Each of the 13 films with (11-20) faces below appears with its band gap, ionisation energy and surface energy. The values come from calculations with r2SCAN in the unnamed code.

```
crystal,crystal structure,film,band gap (eV),ionisation energy (eV),surface energy (J/m²)
Cs2O(11-20),R-3m,4.1 Å,1.056,2.0,0.163
MgZn2P2(11-20),P-3m1,7.8 Å,1.391,4.8,0.858
AlGaIn3Sb5(11-20),R3m,9.0 Å,1.008,4.9,0.459
Al4C3(11-20),R-3m,6.6 Å,1.738,4.9,1.982
AlBN2(11-20),R3m,8.5 Å,3.022,5.2,1.343
AlGa4As5(11-20),R3m,6.0 Å,0.550,5.3,0.791
Ga2AsP(11-20),R3m,9.8 Å,1.144,5.3,0.797
Sr2ScBiO6(11-20),R-3,5.8 Å,1.829,5.7,1.131
MgO(11-20),wurtzite,8.3 Å,3.713,5.8,1.554
MgZn4SeS4(11-20),R3m,3.9 Å,3.166,6.2,0.421
ZnS(11-20),wurtzite,3.8 Å,3.646,6.6,0.420
In2O3(11-20),R-3c,5.5 Å,1.293,6.7,1.460
RbBrO3(11-20),R3m,6.1 Å,4.981,6.9,0.212
```

At the top of the range in surface energy stands Al4C3(11-20) with 1.982 J/m². At the bottom stands Cs2O(11-20) with 0.163 J/m². The ionisation energy and the surface energy show no clear relation in this table. For ZnS(11-20) the ionisation energy is 6.6 eV and for In2O3(11-20) it is 6.7 eV, almost the same, but the surface energy reaches 0.420 J/m² and 1.460 J/m² respectively.